### Computed surface energy and electron affinity for films that contain indium

Calculated surface energy and electron affinity for 7 films that contain indium follow. Method: PBEsol, program: GPAW 26.7.0.

| crystal | crystal structure | film | surface energy (J/m²) | electron affinity (eV) |
|---|---|---|---|---|
| InN(110) | zinc blende | 10.6 Å | 1.468 | 4.86 |
| AlGaInSb3(11-20) | P3m1 | 6.6 Å | 0.545 | 4.72 |
| In2CuAgS4(100) | I-4 | 5.6 Å | 0.780 | 4.24 |
| Al2GaIn2As5(010) | Cm | 8.3 Å | 0.649 | 4.07 |
| In3Sb2As(11-20) | P3m1 | 4.5 Å | 0.387 | 3.74 |
| InSb(10-10) | wurtzite | 4.0 Å | 0.362 | 3.73 |
| LiInS2(11-20) | R3m | 5.6 Å | 0.480 | 3.72 |

Of all entries, InN(110) shows the largest electron affinity (4.86 eV) and LiInS2(11-20) the smallest (3.72 eV). As a rule, the electron affinity is larger in crystals whose surface energy is higher. In2CuAgS4(100) and AlGaInSb3(11-20) break the pattern. Surface energy: 0.780 J/m² for In2CuAgS4(100), 0.545 J/m² for AlGaInSb3(11-20). Electron affinity: 4.24 eV for In2CuAgS4(100), 4.72 eV for AlGaInSb3(11-20), so the electron affinity of In2CuAgS4(100) is smaller.